## Calculated minimum optical phonon frequency, maximum zone-centre phonon frequency without LO shift and transverse speed of sound of crystals of two elements

In the following table, 7 crystals of two elements are compared by their minimum optical phonon frequency, maximum zone-centre phonon frequency without LO shift and transverse speed of sound, as calculated with PBEsol in the unnamed code.

| crystal | structure | min. optical phonon at Γ (cm⁻¹) | max. phonon at Γ, no LO shift (cm⁻¹) | transverse speed of sound (km/s) |
|---|---|---|---|---|
| V2Co | I4/mcm | 163.4 | 395.15 | 3.13 |
| CrSi2 | P6_422 | 205.4 | 483.44 | 5.69 |
| PtAs2 | Pa-3 | 101.1 | 279.55 | 2.93 |
| NbAl3 | I4/mmm | 173.8 | 359.57 | 4.89 |
| NiB | Cmcm | 207.8 | 787.48 | 4.02 |
| SrSi2 | R-3m | 127.9 | 402.08 | 3.62 |
| Ta3Pd | Pm-3n | 83.2 | 245.56 | 2.41 |

Across the table, the minimum optical phonon frequency is usually higher where the maximum zone-centre phonon frequency without LO shift is higher. Compared with NbAl3, SrSi2 has a higher maximum zone-centre phonon frequency without LO shift (402.08 cm⁻¹ versus 359.57 cm⁻¹) but a lower minimum optical phonon frequency (127.9 cm⁻¹ versus 173.8 cm⁻¹), contrary to the general pattern.